### Calculated maximum shift of a host atom, defect formation energy and outward shift of the neighbours of point defects in crystals that contain cadmium

For 10 point defects in crystals that contain cadmium, we calculated the maximum shift of a host atom, defect formation energy and outward shift of the neighbours with PBEsol, using VASP 6.6.1. The results are collected in the table below.

```
crystal,crystal structure,defect,max. shift of a host atom (Å),defect formation energy (eV),mean outward shift of neighbours (Å)
Cd2SeS,P3m1,"S-on-Se antisite, cell of 36 atoms",0.102,-0.15,-0.09
Cd5Sn,R32,"Cd vacancy (next to 9 Cd and 3 Sn), cell of 23 atoms",0.091,0.13,-0.06
ZnCdTe2,R3m,"Cd-on-Te antisite (next to 3 Cd and 1 Zn), −3% biaxial strain in the (0001) plane, cell of 28 atoms",0.680,1.97,-0.20
Cd2Rh,P4/mmm,"Rh-on-Cd antisite, −0.8% biaxial strain in the (001) plane, cell of 24 atoms",0.329,2.10,-0.13
ZnCd3Se4,P-43m,"Se vacancy, cell of 31 atoms",0.655,2.51,-0.30
ZnCd6S7,R3,"S vacancy (site 1 of 3), cell of 27 atoms",0.583,2.55,-0.25
MgCd5Se3S3,Pm,"S vacancy (site 3 of 3), cell of 23 atoms",0.684,2.75,-0.23
MgCd2S3,P3m1,"S vacancy (next to 4 Cd), cell of 23 atoms",0.681,2.76,-0.36
CdO,Imm2,"Cd vacancy, −1% biaxial strain in the (110) plane, cell of 31 atoms",0.225,3.05,0.21
Al2CdS4,I-4,"S vacancy, cell of 34 atoms",0.810,3.21,-0.37
```

Crystals with a larger outward shift of the neighbours mostly show a smaller maximum shift of a host atom, although not every pair need follow this. Compare the Cd-on-Te antisite in ZnCdTe2 and the S vacancy in ZnCd6S7. The Cd-on-Te antisite in ZnCdTe2 has the larger outward shift of the neighbours, -0.20 Å against -0.25 Å, yet the maximum shift of a host atom of the Cd-on-Te antisite in ZnCdTe2, at 0.680 Å, is larger than the 0.583 Å of the S vacancy in ZnCd6S7. The S vacancy in Al2CdS4 has the largest maximum shift of a host atom in the table, at 0.810 Å, and the Cd vacancy in Cd5Sn has the smallest maximum shift of a host atom, at 0.091 Å.